This table gives calculated values of the density and volume per atom for 19 crystals that contain aluminium. The calculations used PET-MAD-S 1.6 and were carried out in UPET 0.3.1. The mean atomic mass given in the table is not a result of the calculations. It follows directly from the chemical formula.

<table>
<tr><th>crystal</th><th>structure</th><th>density (g/cm³)</th><th>volume per atom (Å³)</th><th>mean atomic mass (u)</th></tr>
<tr><td>ZrHf2Al</td><td>Pmm2</td><td>9.40</td><td>20.99</td><td>118.8</td></tr>
<tr><td>AlIn4As5</td><td>R3m</td><td>5.24</td><td>27.26</td><td>86.1</td></tr>
<tr><td>La2Al4Ag3Pd3</td><td>Amm2</td><td>7.43</td><td>19.15</td><td>85.7</td></tr>
<tr><td>AlMo3</td><td>Immm</td><td>8.45</td><td>15.47</td><td>78.7</td></tr>
<tr><td>HfNbAlC</td><td>P6_3mc</td><td>8.38</td><td>15.38</td><td>77.6</td></tr>
<tr><td>Al2GaBr9</td><td>P-3m1</td><td>3.63</td><td>32.13</td><td>70.2</td></tr>
<tr><td>Al4Sb3As</td><td>P3m1</td><td>4.08</td><td>27.86</td><td>68.5</td></tr>
<tr><td>AlGa4As5</td><td>I-4m2</td><td>4.95</td><td>22.85</td><td>68.0</td></tr>
<tr><td>AlAg</td><td>Pmma</td><td>6.84</td><td>16.36</td><td>67.4</td></tr>
<tr><td>AlGaSe3</td><td>R-3c</td><td>4.99</td><td>22.21</td><td>66.7</td></tr>
<tr><td>Al3In</td><td>Cu3Au type</td><td>4.45</td><td>18.25</td><td>48.9</td></tr>
<tr><td>AlGa</td><td>Aem2</td><td>4.13</td><td>19.44</td><td>48.4</td></tr>
<tr><td>Al3InP4</td><td>Pm</td><td>3.05</td><td>21.75</td><td>40.0</td></tr>
<tr><td>TiCrAlC</td><td>P-3m1</td><td>4.66</td><td>12.38</td><td>34.7</td></tr>
<tr><td>YAl2GaN4</td><td>Cmmm</td><td>5.45</td><td>10.23</td><td>33.6</td></tr>
<tr><td>RbAlF4</td><td>Pmmn</td><td>3.82</td><td>13.64</td><td>31.4</td></tr>
<tr><td>AlCuO2</td><td>R-3m</td><td>5.13</td><td>9.92</td><td>30.6</td></tr>
<tr><td>Al5Ga2AsN8</td><td>P-42m</td><td>4.31</td><td>11.10</td><td>28.8</td></tr>
<tr><td>AlB5N6</td><td>Cm</td><td>3.45</td><td>6.61</td><td>13.8</td></tr>
</table>

- As a rule, though with some deviations, the crystals whose volume per atom is larger are also those whose mean atomic mass is higher.
- A counterexample is provided by Al3InP4 and HfNbAlC. With a volume per atom of 21.75 Å³, Al3InP4 exceeds the 15.38 Å³ of HfNbAlC in this respect, yet its mean atomic mass is lower: 40.0 u, as opposed to 77.6 u for HfNbAlC.
- A further exception is found for AlGaSe3 and AlMo3: AlGaSe3 has the larger volume per atom of the two (22.21 Å³ against 15.47 Å³), yet its mean atomic mass of 66.7 u is lower than that of AlMo3 (78.7 u).